We calculated the elastic constant C44, mean nearest-neighbour distance and minimum direct gap of 10 crystals that contain oxygen. The method was N12, and the program was VASP. The results are in the table.

| crystal | structure | C44 (GPa) | mean nearest-neighbour distance (Å) | minimum direct gap (eV) |
|---|---|---|---|---|
| BaO | rock salt | 36.90 | 2.750 | 2.15 |
| K2O | rutile | 11.15 | 2.634 | 0.74 |
| SrO | rock salt | 56.72 | 2.563 | 3.47 |
| BaTiO3 | cubic perovskite | 126.48 | 2.147 | 1.85 |
| Mg2ZnCdO4 | R-3m | 66.70 | 2.132 | 2.05 |
| LuAuO2 | P6_3/mmc | 12.21 | 2.071 | 2.81 |
| BaSiO3 | cubic perovskite | 224.79 | 2.035 | 2.11 |
| MgTiO3 | R3c | 69.22 | 1.872 | 3.56 |
| BeO | rock salt | 322.99 | 1.797 | 9.11 |
| MgSiO3 | R3c | 143.97 | 1.788 | 6.10 |

BeO had the highest elastic constant C44 in the table, 322.99 GPa. K2O had the lowest, 11.15 GPa. Elastic constant C44 and mean nearest-neighbour distance tended to move in opposite directions. A higher elastic constant C44 usually came with a smaller mean nearest-neighbour distance. Compare SrO with LuAuO2. The elastic constant C44 of SrO was 56.72 GPa, that of LuAuO2 was 12.21 GPa. The mean nearest-neighbour distance came to 2.563 Å and 2.071 Å. So the mean nearest-neighbour distance of SrO was larger, against the tendency.